## Calculated density and lattice parameter a of crystals with the fcc structure

Calculated values of density and lattice parameter a for 6 crystals with the fcc structure follow. Method: RPBE. Program: VASP 6.6.1.

```
crystal  density (g/cm³)   a (Å)
Re                 20.42  3.9269
Bi                 10.60  5.0782
Zn                  6.82  3.9938
As                  6.30  4.2898
La                  5.88  5.3954
Na                  0.96  5.4133
```

The lattice parameter a is largest for Na and smallest for Re, at 5.4133 Å and 3.9269 Å. Crystals with a higher density mostly have a smaller lattice parameter a. Against this, Bi has a higher density than Zn (10.60 g/cm³ against 6.82 g/cm³) but a larger lattice parameter a (5.0782 Å against 3.9938 Å).